Below are minimum optical phonon frequency, volume per atom and Fermi velocity for 6 crystals that contain tungsten. They come from calculations with PBEsol, carried out in VASP.

| crystal | min. optical phonon at Γ (cm⁻¹) | volume per atom (Å³) | mean Fermi velocity (×10⁵ m/s) |
|---|---|---|---|
| Ta2PtW (P4/mmm) | 45.9 | 16.43 | 3.95 |
| TaWGe (P3m1) | 67.0 | 16.97 | 4.51 |
| ReW3 (Immm) | 104.8 | 15.45 | 6.25 |
| TiAlPtW (P4mm) | 116.3 | 15.05 | 3.49 |
| WMoN2 (P-3m1) | 141.2 | 9.89 | 7.39 |
| TiWN (R3m) | 177.7 | 11.92 | 4.04 |

On the whole, the minimum optical phonon frequency falls as the volume per atom rises: where the volume per atom is larger, the minimum optical phonon frequency is mostly lower. Compare TaWGe and Ta2PtW: volume per atom 16.97 Å³ and 16.43 Å³, minimum optical phonon frequency 67.0 cm⁻¹ and 45.9 cm⁻¹. Here the crystal with the larger volume per atom has the higher minimum optical phonon frequency, against the trend. TaWGe has the largest volume per atom here, at 16.97 Å³, and WMoN2 the smallest, at 9.89 Å³.